For 9 crystals that contain zinc, the elastic constant C12, mean nearest-neighbour distance and lattice thermal conductivity at 300 K were calculated with PET-MAD-S 1.6 using UPET 0.3.1. The results are given below.

```
crystal                C12 (GPa)  mean nearest-neighbour distance (Å)  lattice thermal conductivity at 300 K (W/(m K))
K4ZnAs2 (R-3m)                11                                2.905                                                1
LiZnSb (half-Heusler)         28                                2.742                                                6
MgZn4Te5 (I-4m2)              19                                2.664                                               18
ZnSe (wurtzite)               43                                2.454                                               19
ZnHgSeS (R3m)                 42                                2.420                                                2
ZnHgS2 (P3m1)                 49                                2.392                                                2
Zn5Cd2S7 (R3m)                52                                2.357                                                9
ZnS (wurtzite)                56                                2.334                                               40
Cu2ZnSnS4 (I-42m)             64                                2.322                                                8
```

Crystals with a higher elastic constant C12 tend to have a smaller mean nearest-neighbour distance. LiZnSb and MgZn4Te5 run against this tendency: LiZnSb has the higher elastic constant C12 (28 GPa against 19 GPa), yet its mean nearest-neighbour distance is larger (2.742 Å against 2.664 Å).

Averaged over the 5 crystals that contain sulfur, the elastic constant C12 is 53 GPa, against 25 GPa for the rest. The elastic constant C12 ranges from 11 GPa for K4ZnAs2 to 64 GPa for Cu2ZnSnS4.